Calculated surface energy, work function and density of states near the Fermi level for a set of films with (010) faces that contain copper

The table lists 10 films with (010) faces that contain copper. For each, the surface energy, work function and density of states near the Fermi level come from PBE calculations run in VASP 6.6.1.

\begin{tabular}{lrrrrr}
\hline
crystal & crystal structure & film & surface energy (J/m²) & work function (eV) & DOS within 0.2 eV of the Fermi level (states/eV per atom) \\
\hline
CuAuSn8(010) & C222 & 17.7 Å & 0.328 & 3.99 & 0.51 \\
CuSn4(010) & Ccce & 18.1 Å & 0.368 & 4.00 & 0.51 \\
ZnCuS2(010) & Pmc2\_1 & 13.0 Å & 0.392 & 5.65 & 0.73 \\
Sr2CuO3(010) & Immm & 6.0 Å & 1.018 & 3.48 & 0.37 \\
MgCu2O3(010) & Pmmn & 4.8 Å & 1.249 & 5.54 & 0.72 \\
GaCoCuAs(010) & Pmn2\_1 & 17.3 Å & 1.461 & 4.43 & 0.54 \\
Al5Cu3Rh2(010) & Cm & 6.1 Å & 1.487 & 4.53 & 0.46 \\
CoCuSi2(010) & Pmc2\_1 & 5.8 Å & 1.560 & 4.04 & 0.64 \\
Cu2Pt(010) & Immm & 9.2 Å & 1.602 & 4.99 & 0.58 \\
Al2NiCu(010) & Cm & 8.7 Å & 1.667 & 4.37 & 0.41 \\
\hline
\end{tabular}

There is a tendency for the work function to be larger in crystals whose density of states near the Fermi level is higher. An exception is CoCuSi2(010): its density of states near the Fermi level is higher than that of Al5Cu3Rh2(010) (0.64 states/eV per atom against 0.46 states/eV per atom), yet its work function is smaller (4.04 eV against 4.53 eV). The density of states near the Fermi level is highest for ZnCuS2(010) (0.73 states/eV per atom) and lowest for Sr2CuO3(010) (0.37 states/eV per atom).